The maximum zone-centre phonon frequency without LO shift, mean nearest-neighbour distance and minimum optical phonon frequency of crystals that contain iridium

The 15 crystals that contain iridium in the following table are characterised by their maximum zone-centre phonon frequency without LO shift, mean nearest-neighbour distance and minimum optical phonon frequency, each value being the result of a calculation with PET-OMat-S in UPET.

| crystal | structure | max. phonon at Γ, no LO shift (cm⁻¹) | mean nearest-neighbour distance (Å) | min. optical phonon at Γ (cm⁻¹) |
|---|---|---|---|---|
| In2Ir | antifluorite | 137.0 | 2.781 | 128 |
| MnInNiIr | F-43m | 194.8 | 2.690 | 129 |
| ZrNbIr2 | Amm2 | 198.5 | 2.666 | 89 |
| Al6CoPtIr4 | P4/mmm | 424.4 | 2.588 | 45 |
| MnFeNi3Ir3 | P-4m2 | 249.5 | 2.588 | 100 |
| TiCo4Ir2W | Amm2 | 285.5 | 2.561 | 103 |
| LaIrSi3 | I4mm | 372.9 | 2.549 | 112 |
| Cu3Ir | Fm-3m | 212.7 | 2.543 | 142 |
| CuPtIr | half-Heusler | 265.8 | 2.486 | 103 |
| Pt2Ir2SiGe | P3m1 | 350.5 | 2.477 | 85 |
| NiIrGe2 | Pmn2_1 | 272.5 | 2.439 | 71 |
| PdIrSi | P-62m | 378.0 | 2.429 | 52 |
| TlIr2Si2 | P-3m1 | 386.7 | 2.422 | -37 |
| Ni3IrSi2 | P-3m1 | 382.6 | 2.376 | 109 |
| Ni2PtIrSi4 | Pm | 405.8 | 2.340 | 90 |

The mean nearest-neighbour distance broadly moves against the maximum zone-centre phonon frequency without LO shift, so that crystals whose maximum zone-centre phonon frequency without LO shift is higher tend to have a mean nearest-neighbour distance that is smaller. A departure from this tendency is seen for Al6CoPtIr4 and NiIrGe2. Of the two, Al6CoPtIr4 has the higher maximum zone-centre phonon frequency without LO shift, 424.4 cm⁻¹ compared with 272.5 cm⁻¹, whereas its mean nearest-neighbour distance, 2.588 Å, is larger than the 2.439 Å of NiIrGe2.

A mean maximum zone-centre phonon frequency without LO shift of 379.4 cm⁻¹ is found for the 6 crystals that contain silicon, and of 249.0 cm⁻¹ for the rest. Among these crystals the maximum zone-centre phonon frequency without LO shift is highest for Al6CoPtIr4, at 424.4 cm⁻¹, and lowest for In2Ir, at 137.0 cm⁻¹.

In the table of phonon frequencies that follows, a negative entry stands for an imaginary frequency, and its presence indicates that the structure is not stable in the form considered here. Whether all of these crystals can be made is not something these calculations can tell, and several of them are known only on paper.